GLLB-SC calculations in GPAW gave the effective electron mass and band gap listed here for 18 single layers. Relaxation of the structures had been done with r2SCAN+D3(BJ), ahead of the calculations listed here.

| crystal | electron mass (mₑ) | band gap (eV) |
|---|---|---|
| Sb4Se3S3 | 0.241 | 2.039 |
| W2MoSeS5 | 0.368 | 2.329 |
| W2TeSe2S | 0.418 | 2.015 |
| ZrHfTiS6 | 0.595 | 1.688 |
| GaSe | 0.174 | 3.318 |
| MgCd2Cl6 | 0.598 | 6.892 |
| MgCl2 | 0.418 | 10.529 |
| ScCl3 | 1.980 | 6.656 |
| PtSnSe2S2 | 0.472 | 2.129 |
| W2TeS3 | 0.418 | 2.205 |
| BiSbTe3 | 0.114 | 1.457 |
| MoSe2 | 0.500 | 2.023 |
| HgI2 | 0.501 | 3.266 |
| CaH2O2 | 0.705 | 9.312 |
| CuI | 0.390 | 4.242 |
| Ga4Se3S | 0.276 | 3.408 |
| PtO2 | 2.059 | 2.976 |
| ZrSn2S6 | 0.742 | 2.160 |

Of the crystals listed, MgCl2 had the largest band gap, 10.529 eV, and BiSbTe3 the smallest band gap, 1.457 eV. Across these crystals, the effective electron mass showed no clear dependence on the band gap. A mean band gap of 8.026 eV was found for the 3 crystals that contain chlorine, and of 2.971 eV for the others.